Listed below are 7 crystals that contain magnesium together with their mean nearest-neighbour distance, formation energy, bulk modulus and shear modulus, as calculated with MACE-MPA-0 in MACE.

| crystal | structure | mean nearest-neighbour distance (Å) | formation energy (eV/atom) | bulk modulus (GPa) | shear modulus (GPa) |
|---|---|---|---|---|---|
| MgZnAl2Ga2O8 | Imm2 | 1.955 | -2.53 | 174.63 | 83.3 |
| MgCd | P4/mmm | 3.082 | -0.09 | 36.68 | 11.4 |
| MgZnAlCuTe4 | I-4 | 2.668 | -0.52 | 44.17 | 17.9 |
| MgGe2O5 | P-1 | 1.837 | -2.08 | 138.13 | 78.9 |
| Mg2Co2N | P4/mmm | 2.114 | 0.01 | 107.81 | 44.6 |
| MgNi2Te3 | P6_322 | 2.739 | -0.25 | 68.09 | 20.2 |
| MgZnO2 | R-3m | 2.136 | -2.13 | 160.58 | 76.3 |

The mean nearest-neighbour distance spans a range from 1.837 Å for MgGe2O5 to 3.082 Å for MgCd. There is a general tendency for the shear modulus to be lower where the mean nearest-neighbour distance is larger. A counterexample is provided by MgZnAl2Ga2O8 and MgGe2O5. With a mean nearest-neighbour distance of 1.955 Å, MgZnAl2Ga2O8 lies above MgGe2O5 at 1.837 Å, but its shear modulus, at 83.3 GPa, is higher than the 78.9 GPa found for MgGe2O5. It is instructive to look at Mg2Co2N and MgZnO2. Their mean nearest-neighbour distance hardly differs (2.114 Å, 2.136 Å), but the shear modulus of Mg2Co2N is 44.6 GPa and that of MgZnO2 is 76.3 GPa.